Computed density and volume per atom for elemental crystals

The table lists the density and volume per atom of 19 elemental crystals. All values were calculated with PBE in VASP 6.6.1.

```
crystal	structure	density (g/cm³)	volume per atom (Å³)
Re	hcp	20.71	14.9
Hg	P3_221	11.51	28.9
Rh	diamond	8.14	21.0
Cr	Fmmm	7.18	12.0
Zn	P-1	6.93	15.7
Ge	P2_1/m	5.97	20.2
Sb	R-3	5.73	35.3
Ge	P3_221	5.15	23.4
Ba	I4/mmm	3.60	63.4
P	R-3c	2.80	18.4
Al	Cmc2_1	2.67	16.8
Si	R-3	2.56	18.2
P	Pbcm	2.48	20.7
Cl	I4_1/amd	2.35	25.0
B	Ia-3d	2.31	7.8
P	P-4m2	1.92	26.8
Be	P4_322	1.50	9.9
Ca	P-43m	1.32	50.4
Li	C2/c	0.58	19.8
```

In this table the volume per atom and the density show no clear relation. Mean atomic mass in u, divided by volume per atom in Å³, gives the density up to a factor. This factor is 1.6605 for g/cm³. Ba has the largest volume per atom, with 63.4 Å³. B has the smallest, with 7.8 Å³.